Density and mean nearest-neighbour distance across crystals of space group P-6m2 that contain oxygen

The numbers below are calculated, not measured: density and mean nearest-neighbour distance for 13 crystals of space group P-6m2 that contain oxygen, obtained with SevenNet-0 in SevenNet 0.13.0. The mean atomic mass isn't a calculated result. It follows directly from the chemical formula.

```
crystal,density (g/cm³),mean nearest-neighbour distance (Å),mean atomic mass (u)
BaSrO2,5.430,2.67,64.24
BaCaO2,4.858,2.57,52.35
LaAgO2,6.225,2.39,69.69
Sc2CO,3.374,2.22,29.48
LaYSc2O6,4.710,2.13,41.37
YTlAgAuO4,8.018,2.13,82.77
KBaGeO3F,3.366,2.12,45.15
MnGa2PbO6,6.540,2.05,49.76
MgCuO2,4.409,2.05,29.96
YSc2AlO6,3.992,2.03,30.18
Al2CO,3.186,2.01,20.49
Sc2AlGaO6,4.278,1.95,28.26
KCaCO3F,2.516,1.79,22.60
```

- The largest mean nearest-neighbour distance in the table belongs to BaSrO2 (2.67 Å). The smallest belongs to KCaCO3F (1.79 Å).
- As a rough rule, crystals with a higher mean atomic mass here also tend to have a larger mean nearest-neighbour distance, though not in every case.
- For MnGa2PbO6 and Sc2CO, the mean atomic mass is 49.76 u and 29.48 u, and the mean nearest-neighbour distance is 2.05 Å and 2.22 Å. Here the crystal with the higher mean atomic mass has the smaller mean nearest-neighbour distance, against the tendency.
- We see the same kind of exception with YTlAgAuO4 and BaCaO2. Although the mean atomic mass of YTlAgAuO4 is higher (82.77 u against 52.35 u), its mean nearest-neighbour distance is smaller: 2.13 Å for YTlAgAuO4 versus 2.57 Å for BaCaO2.